Calculated density of states near the Fermi level and mean nearest-neighbour distance of crystals that contain zirconium

For 9 crystals that contain zirconium, the density of states near the Fermi level and mean nearest-neighbour distance were obtained from PBEsol calculations in VASP and are collected in the following table.

| crystal | structure | DOS within 0.2 eV of the Fermi level (states/eV per atom) | mean nearest-neighbour distance (Å) |
|---|---|---|---|
| ZrIr2 | cubic Laves | 0.933 | 2.7482 |
| Zr3Hf2N5 | Immm | 0.292 | 2.2434 |
| ZrNb3CN3 | Pm | 0.379 | 2.1946 |
| ZrTiSi4 | F222 | 0.351 | 2.5892 |
| ScZrPd4 | F-43m | 0.837 | 2.7607 |
| ZrPtSi4 | Amm2 | 0.469 | 2.6160 |
| LiZrPt2 | Heusler | 0.474 | 2.7468 |
| ZrTiTa2Si4 | Pm | 0.477 | 2.5059 |
| Zr2CoNiSi4 | Pm | 0.348 | 2.3876 |

In most cases, the mean nearest-neighbour distance is larger where the density of states near the Fermi level is higher. Contrary to this tendency, ZrNb3CN3 has a higher density of states near the Fermi level than Zr2CoNiSi4 (0.379 states/eV per atom against 0.348 states/eV per atom), while its mean nearest-neighbour distance is smaller (2.1946 Å against 2.3876 Å). The trend is not followed by ZrTiTa2Si4 and ZrPtSi4 either. With 0.477 states/eV per atom, ZrTiTa2Si4 has the higher density of states near the Fermi level of the two (compared with 0.469 states/eV per atom for ZrPtSi4), but its mean nearest-neighbour distance of 2.5059 Å is smaller than that of ZrPtSi4, 2.6160 Å.